The lattice parameter c and Fermi velocity given below for 8 crystals of the NiAs type were obtained from WC calculations performed with GPAW 26.7.0. Unlike the other columns, the mean atomic mass is obtained from the formula alone and not from the calculations.

| crystal | mean atomic mass (u) | c (Å) | mean Fermi velocity (×10⁵ m/s) |
|---|---|---|---|
| AuPb | 202 | 5.6370 | 11.92 |
| BP | 21 | 5.0863 | 10.47 |
| PtSn | 157 | 5.4558 | 9.87 |
| BeTe | 68 | 5.9947 | 5.56 |
| PdSe | 93 | 5.6608 | 4.89 |
| NbN | 53 | 5.5061 | 4.74 |
| NbAs | 84 | 6.9936 | 3.22 |
| NbS | 62 | 7.1469 | 3.14 |

There is a general tendency for the Fermi velocity to decrease as the lattice parameter c increases. AuPb and PtSn provide a counterexample. The lattice parameter c of AuPb is larger (5.6370 Å against 5.4558 Å), but the Fermi velocity of AuPb is higher (11.92 ×10⁵ m/s against 9.87 ×10⁵ m/s). Of the crystals listed, 3 contain niobium. Their lattice parameter c averages 6.5489 Å, whereas the remaining crystals average 5.5669 Å. Across the table, the lattice parameter c is largest for NbS (7.1469 Å) and smallest for BP (5.0863 Å). A similar lattice parameter c does not imply a similar Fermi velocity: AuPb and PdSe have a lattice parameter c of 5.6370 Å and 5.6608 Å respectively, whereas their Fermi velocities are 11.92 ×10⁵ m/s and 4.89 ×10⁵ m/s.